Listed are 9 elemental crystals with their volume per atom and density, all calculated with revTPSS as implemented in VASP.

```
crystal        volume per atom (Å³)  density (g/cm³)
Co (hcp)                       10.4            9.411
Ru (hcp)                       13.5           12.447
Ag (P6_3/mmc)                  16.7           10.742
Nb (hcp)                       18.5            8.361
Zr (bcc)                       22.3            6.806
Zr (hcp)                       22.9            6.625
Ge (P6_3/mmc)                  23.2            5.202
Sb (I4_1/amd)                  28.2            7.158
Te (C2/m)                      31.8            6.665
```

The volumes per atom span 10.4 Å³ (Co) to 31.8 Å³ (Te). The density tends to run against the volume per atom: a larger volume per atom usually comes with a lower density. Sb and Zr (hcp) go against this tendency: Sb has the larger volume per atom (28.2 Å³ against 22.9 Å³), yet its density is higher (7.158 g/cm³ against 6.625 g/cm³). Density equals mean atomic mass over volume per atom. For Sb the atoms take more room than in Zr (hcp), but they are heavier on average (121.76 u against 91.22 u), so Sb is the denser crystal.